# Computed mean nearest-neighbour distance and surface energy across films with (110) faces that contain cobalt

The table below lists the mean nearest-neighbour distance and surface energy of 15 films with (110) faces that contain cobalt, all calculated with EAM in LAMMPS.

| crystal | crystal structure | film | mean nearest-neighbour distance (Å) | surface energy (J/m²) |
|---|---|---|---|---|
| Ta3Co2Mo(110) | Fmm2 | 4.2 Å | 2.6022 | 2.133 |
| TaCo2Ag(110) | Heusler | 4.3 Å | 2.5588 | 1.424 |
| CoCuPt2(110) | Pmmm | 6.5 Å | 2.5558 | 2.396 |
| CoNi2Pt3(110) | P4/mmm | 5.7 Å | 2.5553 | 2.498 |
| Co2CuPt(110) | Pmmm | 4.2 Å | 2.5227 | 2.249 |
| Fe2CoPt(110) | Pmmm | 4.2 Å | 2.5224 | 2.160 |
| CoNi2Cu(110) | Pmm2 | 8.0 Å | 2.4852 | 1.734 |
| FeCoNiPt(110) | Pmm2 | 8.4 Å | 2.4843 | 2.217 |
| FeCoNi2(110) | Pmmm | 8.0 Å | 2.4792 | 1.724 |
| Fe2CoPd(110) | P4/mmm | 7.8 Å | 2.4736 | 1.738 |
| Al5CoNi4(110) | P4/m | 18.3 Å | 2.4402 | 2.486 |
| Fe5Co2Ni3(110) | P2/m | 6.4 Å | 2.4391 | 1.868 |
| Fe3Co(110) | Fm-3m | 8.0 Å | 2.4386 | 1.608 |
| Fe3Co2Ni(110) | P4/mmm | 4.0 Å | 2.4265 | 1.693 |
| Co(110) | fcc | 7.5 Å | 2.4202 | 2.587 |

Ta3Co2Mo(110) tops the list for mean nearest-neighbour distance with 2.6022 Å, while Co(110) comes last with 2.4202 Å. In this table, surface energy and mean nearest-neighbour distance show no clear relation to each other.